## Calculated density and mean nearest-neighbour distance of crystals of space group C2/m

This table gives calculated values of the density and mean nearest-neighbour distance for 11 crystals of space group C2/m. The calculations used PET-OMat-S+D3(BJ) as implemented in UPET. The column for mean atomic mass is derived from the formula rather than from the calculations.

| crystal | density (g/cm³) | mean atomic mass (u) | mean nearest-neighbour distance (Å) |
|---|---|---|---|
| Bi3SbTe6 | 7.5 | 151.43 | 3.05 |
| Sb2TeSeS | 5.8 | 96.43 | 2.83 |
| InAuBr4 | 5.9 | 105.23 | 2.72 |
| InBr3 | 4.7 | 88.63 | 2.71 |
| Sb2Se3 | 6.0 | 96.09 | 2.66 |
| GaInSe2 | 5.6 | 85.62 | 2.58 |
| AlSe | 3.4 | 52.98 | 2.47 |
| SbSeS | 5.3 | 77.60 | 2.46 |
| ZrHf3O8 | 8.3 | 62.89 | 2.09 |
| Ca2Mn3O8 | 4.0 | 28.69 | 1.96 |
| SiGe3O8 | 5.7 | 31.16 | 1.83 |

Of the crystals in the table, Bi3SbTe6 has the largest mean nearest-neighbour distance at 3.05 Å, and SiGe3O8 has the smallest, at 1.83 Å. Crystals with a larger mean nearest-neighbour distance tend to have a higher mean atomic mass as well. Sb2TeSeS and InAuBr4 go against this tendency. The mean nearest-neighbour distance of Sb2TeSeS is larger (2.83 Å against 2.72 Å), while its mean atomic mass is lower: 96.43 u against 105.23 u.